Surface energy and mean nearest-neighbour distance in a set of films that contain tin

This table covers surface energy and mean nearest-neighbour distance for 13 films that contain tin. The numbers come from calculations. They were run in UPET with PET-OMat-S.

```
crystal,crystal structure,film,surface energy (J/m²),mean nearest-neighbour distance (Å)
Ge2Sn2Te3Se(010),Cm,4.3 Å,0.2,2.78
GeSnTeS(010),Cm,4.2 Å,0.2,2.60
SnPbSe2(100),P4/nmm,6.5 Å,0.4,2.75
CuAgSn(001),I4/mmm,6.3 Å,0.4,2.73
Ge3SnPb2(100),I-4m2,6.7 Å,0.5,2.78
AuPdSn8(100),C222,13.2 Å,0.5,2.78
ZnSnP2(110),I-42d,4.0 Å,0.6,2.39
Cd2Ni3Sn2(001),C2/m,9.8 Å,0.8,2.56
ZnNiSn2(11-20),P-3m1,6.2 Å,0.8,2.56
Si2GeSnC2(010),Cm,3.5 Å,0.8,1.94
HfSnO4(010),Cmmm,6.9 Å,0.9,2.01
FeSnAs(100),Pmn2_1,7.5 Å,1.0,2.34
SiSnC2(11-20),P3m1,6.7 Å,1.6,1.94
```

The mean surface energy is 0.4 J/m² for the 4 crystals that contain germanium. It is 0.8 J/m² for the remaining ones. There is an inverse trend here. Where the surface energy is higher, the mean nearest-neighbour distance is mostly smaller. Not every pair fits. Ge3SnPb2(100) has the higher surface energy, 0.5 J/m² compared with 0.2 J/m² for GeSnTeS(010). Its mean nearest-neighbour distance, 2.78 Å, is larger than the 2.60 Å of GeSnTeS(010).